**Distance to the site's neighbours and gap between filled and empty levels of phosphorus-doped crystals that contain oxygen**

The table lists the distance to the site's neighbours and gap between filled and empty levels of 10 phosphorus-doped crystals that contain oxygen, calculated with r2SCAN in the unnamed plane-wave code.

```
crystal,crystal structure,defect,mean distance to neighbours (Å),gap between filled and empty levels (eV)
BaGeB2O6,R-3,"P-doped, cell of 40 atoms",1.88,1.90
Ga2O3,C2/m,"P-doped, cell of 40 atoms",2.15,1.39
Ba3MoO6,C2/m,"P-doped, cell of 30 atoms",2.61,1.09
BaO,NiAs type,"P-doped, cell of 48 atoms",3.03,0.82
SrCa4O5,C2/m,"P-doped, cell of 30 atoms",2.70,0.50
Cd5S4O,I-4m2,"P-doped, cell of 30 atoms",2.54,0.30
Ba3In2SeO5,P4/mmm,"P-doped, cell of 44 atoms",3.88,0.00
CdHClO,P6_3mc,"P-doped, cell of 32 atoms",1.40,0.00
Mg3Nb6O11,P-3m1,"P-doped, cell of 40 atoms",2.42,0.00
LiNbO2,P6_3/mmc,"P-doped, cell of 32 atoms",2.32,0.00
```

For the 4 crystals that contain barium, the gap between filled and empty levels averages 0.95 eV, compared with 0.36 eV for all others. No clear connection between the gap between filled and empty levels and the distance to the site's neighbours can be seen here.